The table below gives the maximum shift of a host atom and outward shift of the neighbours of 15 point defects in crystals that contain magnesium, calculated with PET-OMat-S in UPET 0.3.1.

```
crystal      crystal structure                                                                 defect  max. shift of a host atom (Å)  mean outward shift of neighbours (Å)
MgZn4Te2Se3                 Cm                     Zn-on-Te antisite (next to 4 Zn), cell of 30 atoms                           0.83                                 -0.13
Mg3Sb2                    C2/m  Sb vacancy, −2% biaxial strain in the (10-10) plane, cell of 29 atoms                           0.56                                 -0.11
Mg2ZnCd2Te5                 Cm                             Cd vacancy (site 1 of 2), cell of 29 atoms                           0.24                                 -0.21
Mg5Hg3                P6_3/mcm                             Mg vacancy (5-fold site), cell of 31 atoms                           0.19                                 -0.07
MgZn2Hg3S6                P3m1                             Hg vacancy (site 2 of 3), cell of 35 atoms                           0.19                                 -0.17
MgTe               zinc blende                                           Mg vacancy, cell of 31 atoms                           0.16                                 -0.16
MgCl2                 P4_2/mnm    Cl vacancy, −1% biaxial strain in the (001) plane, cell of 23 atoms                           0.15                                 -0.08
MgCu2O4                 I4_1/a                                    Cu-on-Mg antisite, cell of 28 atoms                           0.12                                 -0.01
MgZn2CdTe4               P-4m2            Cd-on-Te antisite (next to 2 Cd and 2 Zn), cell of 32 atoms                           0.11                                  0.08
Mg3AsP                    Pmm2                                     As-on-P antisite, cell of 30 atoms                           0.10                                  0.04
YMg2                  P6_3/mmc                                     Mg-on-Y antisite, cell of 36 atoms                           0.10                                 -0.01
Mg6NiO8                  Fm-3m                                           Mg vacancy, cell of 29 atoms                           0.10                                  0.09
PrMg2              cubic Laves                                    Mg-on-Pr antisite, cell of 24 atoms                           0.07                                 -0.01
Mg2Sn             antifluorite                                    Sn-on-Mg antisite, cell of 24 atoms                           0.06                                  0.06
MgZn3Cd2O6                P3m1                      Mg-on-Zn antisite (site 2 of 3), cell of 36 atoms                           0.01                                 -0.01
```

At 0.83 Å, the maximum shift of a host atom of the Zn-on-Te antisite in MgZn4Te2Se3 is the largest in the table. The maximum shift of a host atom of the Mg-on-Zn antisite in MgZn3Cd2O6, at 0.01 Å, is the smallest. The outward shifts of the neighbours and maximum shifts of a host atom broadly run in opposite directions: crystals with a larger outward shift of the neighbours mostly show a smaller maximum shift of a host atom. The Cd-on-Te antisite in MgZn2CdTe4 is an exception: its outward shift of the neighbours is larger than that of the Mg-on-Zn antisite in MgZn3Cd2O6 (0.08 Å against -0.01 Å), yet its maximum shift of a host atom is larger (0.11 Å against 0.01 Å).